Below are 10 crystals of space group I-4. Their longitudinal speed of sound, Young's modulus and transverse speed of sound come from calculations with SevenNet-0 in SevenNet 0.13.0. These results say nothing about whether the crystals can be made. Some of them exist only on paper.

```
crystal      longitudinal speed of sound (km/s)  Young's modulus (GPa)  transverse speed of sound (km/s)
Si9C                                       7.70                    103                              4.02
Ti2SiGeO8                                  7.45                    136                              3.21
BeMoO4                                     6.73                     62                              3.16
YTaGe2O8                                   6.46                    187                              3.19
CaMgNi4O8                                  5.51                     59                              2.13
La2NbVO8                                   5.42                     92                              2.51
MgCdSi2As4                                 4.54                     53                              2.18
Ga4Ge2SeS                                  3.42                     30                              1.51
CuAgHgSnTe4                                2.87                     24                              1.18
MgGa2Te4                                   2.71                     27                              1.46
```

There is a trend in the table. Crystals with a higher transverse speed of sound tend to have a higher longitudinal speed of sound. YTaGe2O8 and BeMoO4 go against this trend. The transverse speed of sound of YTaGe2O8 is higher (3.19 km/s against 3.16 km/s). But its longitudinal speed of sound is lower (6.46 km/s against 6.73 km/s). The longitudinal speed of sound is highest for Si9C, at 7.70 km/s. It is lowest for MgGa2Te4, at 2.71 km/s.